# Results for crystals of four elements: bulk modulus, density, shear modulus and mean nearest-neighbour distance

The following table gives the bulk modulus, density, shear modulus and mean nearest-neighbour distance of 17 crystals of four elements. Every value in it was calculated with PET-OMAD-S in UPET 0.3.1.

```
crystal       structure  bulk modulus (GPa)  density (g/cm³)  shear modulus (GPa)  mean nearest-neighbour distance (Å)
Li2AlGaTe4          I-4                  28             4.39                   11                               2.6488
SnPb3Te2Se2        C2/m                  44             7.91                   22                               3.0649
In8Sb4As3P         P3m1                  46             5.57                   20                               2.6614
Ga2In3Sb3As2       Imm2                  48             5.61                   23                               2.6410
ZnPb2Te2S         P-3m1                  51             7.87                   22                               2.8979
ZnInPS              R3m                  66             4.47                   30                               2.3932
In4B2As5P            P1                  71             5.57                   37                               2.2362
AlInBAs3           Imm2                  76             4.95                   36                               2.3357
AlB4SbAs4            Cm                 107             5.08                   73                               2.1239
ZrTiNi2Sn2        P-4m2                 121             7.68                   69                               2.5793
TiTa2NbAl8         Imm2                 126             6.31                   66                               2.7116
V2WMoSi8           Cmm2                 192             6.48                  150                               2.5486
ZrHf2BC2           P3m1                 202            10.36                  134                               2.3236
Zr2HfWC4             Cm                 251            10.42                  164                               2.2415
Hf3W3C5N           P31m                 272            14.25                  148                               2.2158
TiTaVC3            I4mm                 279             8.81                  175                               2.0797
TaVMo2C4            R3m                 311             9.76                  157                               2.1306
```

If I compare two crystals from the table, the one with the higher shear modulus more often than not has the higher bulk modulus. Not every pair fits. For AlB4SbAs4 and TiTa2NbAl8 the shear modulus is 73 GPa and 66 GPa, the bulk modulus 107 GPa and 126 GPa, so AlB4SbAs4 has the lower bulk modulus in spite of its higher shear modulus. If we sort the table by shear modulus, Li2AlGaTe4 comes at one end with 11 GPa and TiTaVC3 at the other with 175 GPa. Of the crystals in the table, 5 contain carbon. Their mean shear modulus is 156 GPa, against 47 GPa for the remaining ones.